Below are the effective hole mass, longitudinal speed of sound and effective electron mass of 8 crystals that contain zirconium. The calculations used r2SCAN as implemented in the unnamed plane-wave code.

```json
[
  {"crystal": "ZrCdN2 (P3m1)", "hole mass (mₑ)": 0.5, "longitudinal speed of sound (km/s)": 6.1, "electron mass (mₑ)": 0.3},
  {"crystal": "Zr4Ni3PdSn4 (P-43m)", "hole mass (mₑ)": 0.5, "longitudinal speed of sound (km/s)": 5.4, "electron mass (mₑ)": 0.5},
  {"crystal": "Zr3TiNi4Ge4 (P-43m)", "hole mass (mₑ)": 0.6, "longitudinal speed of sound (km/s)": 6.1, "electron mass (mₑ)": 0.8},
  {"crystal": "ZrTi3Ni4Ge4 (P-43m)", "hole mass (mₑ)": 0.7, "longitudinal speed of sound (km/s)": 6.4, "electron mass (mₑ)": 0.9},
  {"crystal": "La4Zr3HfO14 (R-3m)", "hole mass (mₑ)": 0.9, "longitudinal speed of sound (km/s)": 6.7, "electron mass (mₑ)": 1.1},
  {"crystal": "ZrAl2O5 (Cmcm)", "hole mass (mₑ)": 1.2, "longitudinal speed of sound (km/s)": 8.1, "electron mass (mₑ)": 1.5},
  {"crystal": "Ba2ZrSnO6 (P4/mmm)", "hole mass (mₑ)": 1.4, "longitudinal speed of sound (km/s)": 6.7, "electron mass (mₑ)": 0.3},
  {"crystal": "ZrSi3O8 (P2/m)", "hole mass (mₑ)": 1.7, "longitudinal speed of sound (km/s)": 10.4, "electron mass (mₑ)": 0.9}
]
```

Compared pair by pair, the crystal whose longitudinal speed of sound is higher usually has the larger effective hole mass too. The tendency does not hold for ZrAl2O5 and Ba2ZrSnO6. Although ZrAl2O5 has a higher longitudinal speed of sound (8.1 km/s against 6.7 km/s), its effective hole mass of 1.2 mₑ is smaller than the 1.4 mₑ of Ba2ZrSnO6.